## Maximum gap near the Fermi level, distance to the site's neighbours, maximum atomic spin moment and change in volume per atom of mercury-doped crystals

This report covers 13 mercury-doped crystals. Their maximum gap near the Fermi level, distance to the site's neighbours, maximum atomic spin moment and change in volume per atom were obtained from r2SCAN calculations carried out with VASP.

```
crystal,crystal structure,defect,max. gap near the Fermi level (eV),mean distance to neighbours (Å),max. spin moment of an atom (μB),change in volume (%)
Sc3AlN4,R-3m,"Hg-doped, cell of 32 atoms",0.31,2.308,0.122,3.491
Na2MgC2O6,R-3,"Hg-doped, cell of 44 atoms",2.75,2.666,0.421,3.195
CaTaAlO5,C2/c,"Hg-doped, cell of 32 atoms",3.11,2.140,0.264,3.708
B6P5N,Cm,"Hg-doped, cell of 48 atoms",1.27,2.198,0.173,3.677
ScGaCu2O4,P-3m1,"Hg-doped, cell of 32 atoms",1.16,2.291,0.094,4.599
BPO4,I-4,"Hg-doped, cell of 48 atoms",4.40,2.109,0.193,5.094
In2O3,R-3c,"Hg-doped, cell of 30 atoms",0.86,2.319,0.138,1.199
AlGa3O6,R3,"Hg-doped, cell of 40 atoms",2.80,2.243,0.161,2.695
InAgO2,R-3m,"Hg-doped, cell of 28 atoms",0.53,2.355,0.071,1.304
NaInSe2,R-3m,"Hg-doped, cell of 28 atoms",1.20,2.835,0.081,0.317
SrLaAlO4,I4mm,"Hg-doped, cell of 35 atoms",2.59,2.193,0.230,4.896
Li3AlH6,R-3,"Hg-doped, cell of 40 atoms",2.42,1.917,0.111,3.795
AlIn3O6,R3,"Hg-doped, cell of 40 atoms",1.83,2.333,0.113,0.750
```

Among these crystals, Hg-doped InAgO2 has the smallest maximum atomic spin moment, 0.071 μB, while Hg-doped Na2MgC2O6 has the largest maximum atomic spin moment, 0.421 μB. If you compare two crystals from the table, the one with the larger maximum atomic spin moment usually also has the larger maximum gap near the Fermi level. The tendency does not hold for Hg-doped Sc3AlN4 and Hg-doped NaInSe2. The maximum atomic spin moment of Hg-doped Sc3AlN4 is larger, 0.122 μB compared with 0.081 μB, but its maximum gap near the Fermi level, 0.31 eV, is smaller than that of Hg-doped NaInSe2, 1.20 eV.